The following table gives the formation energies of 15 crystals of space group Pm. The values are results of PBEsol calculations carried out in GPAW 26.7.0. Mean atomic masses were obtained from the formulae rather than computed.

| crystal | mean atomic mass (u) | formation energy (eV/atom) |
|---|---|---|
| Mg7ZnCd2Te10 | 86.8 | −0.681 |
| AlFe3AuB7 | 38.9 | −0.051 |
| CdPbS2O6 | 48.0 | −1.252 |
| Hf2TiSiO8 | 46.7 | −3.095 |
| TaNi2PtSi4 | 75.7 | −0.423 |
| TiNiPt2Si4 | 76.1 | −0.587 |
| MgZnSn2O6 | 42.3 | −1.722 |
| MgCdCu2O4 | 41.0 | −1.049 |
| Si3GeC4 | 25.6 | 0.694 |
| CdPbTe2O6 | 67.1 | −1.068 |
| TaNb3BiAsP2 | 100.7 | −0.568 |
| Ti8Si5Ge3 | 46.3 | −0.584 |
| Pd3Pt5Si8 | 95.0 | −0.682 |
| CdPbSe2O6 | 57.4 | −0.978 |
| La2LuYO6 | 63.8 | −3.502 |

As far as this table goes, the mean atomic mass does not follow the formation energy in any clear way.